Arsenic-doped crystals that contain sulfur and their distance to the site's neighbours and substitution energy

For 9 arsenic-doped crystals that contain sulfur, the distance to the site's neighbours and substitution energy were calculated with PBE using Quantum ESPRESSO and are given below.

| crystal | crystal structure | defect | mean distance to neighbours (Å) | substitution energy (eV) |
|---|---|---|---|---|
| Cd3TeSeS | Cm | As-doped, cell of 24 atoms | 2.626 | 1.2 |
| Sn5Se3S2 | C2/m | As-doped, cell of 30 atoms | 2.909 | 1.0 |
| Al2CS | R3m | As-doped, −2% biaxial strain in the (0001) plane, cell of 28 atoms | 2.361 | 0.5 |
| PbS | rock salt | As-doped, cell of 32 atoms | 2.998 | 1.7 |
| TiS2 | – | As-doped, sheet, cell of 36 atoms | 2.619 | 2.0 |
| CrAgSeS | R3m | As-doped, cell of 28 atoms | 2.573 | 1.0 |
| Cd4Se3S | P-43m | As-doped, cell of 32 atoms | 2.621 | 2.0 |
| Zn3Se2S | P3m1 | As-doped, cell of 24 atoms | 2.431 | 1.9 |
| CdHgS2 | R3m | As-doped, cell of 28 atoms | 2.596 | 1.5 |

The substitution energy shows no clear dependence on the distance to the site's neighbours among these crystals. Nearly equal distance to the site's neighbours (2.626 Å for As-doped Cd3TeSeS, 2.619 Å for As-doped TiS2) does not imply similar substitution energy here, as the values of 1.2 eV and 2.0 eV show. All defects are taken as neutral. Their energies are given for atoms exchanged with the pure elements.